# Point defects in crystals that contain chlorine: computed maximum atomic spin moment and gap between filled and empty levels

This table holds 6 point defects in crystals that contain chlorine. Its columns give the maximum atomic spin moment and gap between filled and empty levels. All values came from PBEsol calculations in SIESTA. Before these calculations, the structures were relaxed with PBE.

\begin{tabular}{lrrrr}
\hline
crystal & crystal structure & defect & max. spin moment of an atom (μB) & gap between filled and empty levels (eV) \\
\hline
YClO & P4/nmm & Cl vacancy, cell of 23 atoms & 0.123 & 0.3 \\
KCl & rock salt & K vacancy, cell of 31 atoms & 0.113 & 0.0 \\
RbNiCl3 & P6\_3/mmc & Cl vacancy, cell of 29 atoms & 1.430 & 0.1 \\
Cs2CoNiCl6 & P-3m1 & Cl vacancy, cell of 29 atoms & 2.477 & 0.1 \\
Na3ICl2 & P-3m1 & H interstitial, +2.4\% biaxial strain in the (0001) plane, cell of 25 atoms & 0.462 & 1.2 \\
FePCl & Pmn2\_1 & Fe interstitial, cell of 25 atoms & 1.460 & 0.2 \\
\hline
\end{tabular}

The largest maximum atomic spin moment belonged to the Cl vacancy in Cs2CoNiCl6. It came to 2.477 μB. The smallest belonged to the K vacancy in KCl, at 0.113 μB. Gap between filled and empty levels and maximum atomic spin moment showed no clear relation in this table.